Here are the ionisation energy, electron affinity and surface energy for 12 films that contain arsenic. All values were calculated with PBEsol, using Quantum ESPRESSO.

| crystal | crystal structure | film | ionisation energy (eV) | electron affinity (eV) | surface energy (J/m²) |
|---|---|---|---|---|---|
| B5SbAs4(11-20) | R3m | 6.9 Å | 5.1 | 4.802 | 1.473 |
| AlGa4AsP4(11-20) | R3m | 5.8 Å | 5.4 | 5.081 | 0.906 |
| AlGa4As4P(100) | I-4m2 | 6.0 Å | 5.1 | 4.973 | 0.793 |
| Ga3AsP2(010) | Cm | 17.5 Å | 5.1 | 4.228 | 0.773 |
| Al2Ga3As5(100) | I-4m2 | 8.0 Å | 5.1 | 4.181 | 0.744 |
| GaIn2AsP2(010) | Imm2 | 8.2 Å | 5.0 | 4.044 | 0.680 |
| AlGaInAs3(100) | Imm2 | 10.3 Å | 5.0 | 4.343 | 0.674 |
| Ga3SbAsP(11-20) | P3m1 | 6.1 Å | 5.0 | 4.842 | 0.644 |
| GaIn2As3(100) | I-4m2 | 6.3 Å | 4.9 | 4.655 | 0.616 |
| In3SbAs2(11-20) | P3m1 | 8.8 Å | 4.8 | 4.033 | 0.458 |
| In5SbAs4(11-20) | R3m | 4.4 Å | 5.0 | 3.657 | 0.418 |
| Ba2PbAs2(100) | Cmc2_1 | 4.5 Å | 2.6 | 1.432 | 0.404 |

Crystals with a higher surface energy mostly have a higher ionisation energy as well. Compare GaIn2As3(100) and In5SbAs4(11-20): the surface energy is higher for GaIn2As3(100) (0.616 J/m², against 0.418 J/m²), but the ionisation energy is lower (4.9 eV, against 5.0 eV). Taking the 5 crystals that contain indium on their own, their surface energy averages 0.569 J/m², against 0.820 J/m² for the rest.